The table lists the electron affinity, ionisation energy and minimum direct gap of 9 films with (11-20) faces, calculated with PBE+D3 in SIESTA. The geometries were taken from an earlier relaxation with PBEsol.

| crystal | crystal structure | film | electron affinity (eV) | ionisation energy (eV) | minimum direct gap (eV) |
|---|---|---|---|---|---|
| MgGeN2(11-20) | P3m1 | 4.8 Å | 4.189 | 5.035 | 0.85 |
| InAlN2(11-20) | P3m1 | 9.9 Å | 4.010 | 5.151 | 1.14 |
| Al3AsP2(11-20) | P3m1 | 7.8 Å | 4.181 | 5.432 | 1.41 |
| AlInCdO4(11-20) | R3m | 6.6 Å | 4.668 | 6.022 | 1.43 |
| MgZn2CdO4(11-20) | P3m1 | 6.6 Å | 4.024 | 5.635 | 1.62 |
| GaIn2As3(11-20) | P3m1 | 4.2 Å | 3.403 | 5.086 | 1.90 |
| ZnCdNCl(11-20) | R3m | 3.5 Å | 3.572 | 5.333 | 2.23 |
| AlBN2(11-20) | R3m | 8.5 Å | 2.608 | 4.968 | 2.62 |
| SrClF(11-20) | P6_3/mmc | 4.1 Å | 1.376 | 7.251 | 5.87 |

Among these crystals, the ionisation energy is highest for SrClF(11-20), at 7.251 eV, and lowest for AlBN2(11-20), at 4.968 eV. A plot of the ionisation energy against the minimum direct gap would show no clear trend for this set. Crystals that contain nitrogen, 4 in this table, reach a mean ionisation energy of 5.122 eV. The remaining crystals have a mean of 5.885 eV.